# Calculated maximum atomic spin moment and gap between filled and empty levels of point defects in crystals that contain nitrogen

Each of the 7 point defects in crystals that contain nitrogen in the table was calculated with PBE+D3(BJ) using SIESTA, and the columns give their maximum atomic spin moment and gap between filled and empty levels. The geometries entering these calculations come from an earlier relaxation with PBEsol.

```
crystal	crystal structure	defect	max. spin moment of an atom (μB)	gap between filled and empty levels (eV)
Mg2NCl	R-3m	Mg vacancy, cell of 27 atoms	0.45	0.18
Si2GeN4	Cc	N vacancy (site 2 of 4), cell of 27 atoms	0.25	0.15
GaNO4	I-4	Ge-doped, cell of 24 atoms	0.47	1.11
AlB2N3	I-4m2	Cd-doped, cell of 30 atoms	0.14	0.00
AlN	wurtzite	Ge-doped, −0.5% biaxial strain in the (0001) plane, cell of 36 atoms	0.20	0.00
GaAlN2	P-4m2	N interstitial, cell of 33 atoms	0.52	0.94
SiGe5N8	Cc	C-doped, cell of 28 atoms	0.79	1.11
```

If the crystals are compared in pairs, the one with the larger gap between filled and empty levels mostly has the larger maximum atomic spin moment too. The trend does not hold for Ge-doped GaNO4 and the N interstitial in GaAlN2. With 1.11 eV, Ge-doped GaNO4 has the larger gap between filled and empty levels (against 0.94 eV for the N interstitial in GaAlN2), but its maximum atomic spin moment is smaller: 0.47 μB against 0.52 μB.